# Densities of states near the Fermi level of crystals that contain aluminium

The values in this table are calculated densities of states near the Fermi level for 8 crystals that contain aluminium, obtained with PBE as implemented in GPAW 26.7.0. Structures used here come from an earlier relaxation with PBEsol. The mean atomic mass is not a calculated result but follows from the formula.

| crystal | structure | mean atomic mass (u) | DOS within 0.2 eV of the Fermi level (states/eV per atom) |
|---|---|---|---|
| TiAlBi2O6 | Amm2 | 59 | 0.37 |
| Al2CoCu | Pmn2_1 | 44 | 0.47 |
| Al3CuPtIr | Pmmm | 89 | 0.34 |
| Al4NiAgIr2 | Cmmm | 82 | 0.32 |
| AlCo2Si2 | P-3m1 | 40 | 0.29 |
| Al2CuIr | P6_3mc | 77 | 0.40 |
| Al2GaCu2 | P3m1 | 50 | 0.31 |
| Nb6AlP | Pm-3 | 77 | 1.10 |

Of all entries, Nb6AlP has the highest density of states near the Fermi level (1.10 states/eV per atom) and AlCo2Si2 the lowest (0.29 states/eV per atom). Here the mean atomic mass shows no consistent relation to the density of states near the Fermi level.